### Computed band gaps for crystals of three elements

This table brings together 6 crystals of three elements and their band gaps. The numbers come from MGGAC calculations run in VASP. Before these calculations, all structures were relaxed with HSE06+D3. We did not calculate the mean atomic mass. It is simply worked out from the chemical formula.

```
crystal,structure,band gap (eV),mean atomic mass (u)
H3SeC4,P2_1/c,2.8,16.3
Bi2Te2Se,R-3m,0.9,150.4
AuCN,P6mm,1.7,74.3
AgCN,P6mm,2.3,44.6
As2Te2Se,R-3m,1.0,96.8
P2Te2Se,R-3m,0.4,79.2
```

If you sort the crystals by mean atomic mass, the band gap generally falls as you go, if not at every single step. Not all crystals follow this pattern. The mean atomic mass is higher for Bi2Te2Se (150.4 u) than for P2Te2Se (79.2 u), whereas the band gap of Bi2Te2Se (0.9 eV) is larger than that of P2Te2Se (0.4 eV).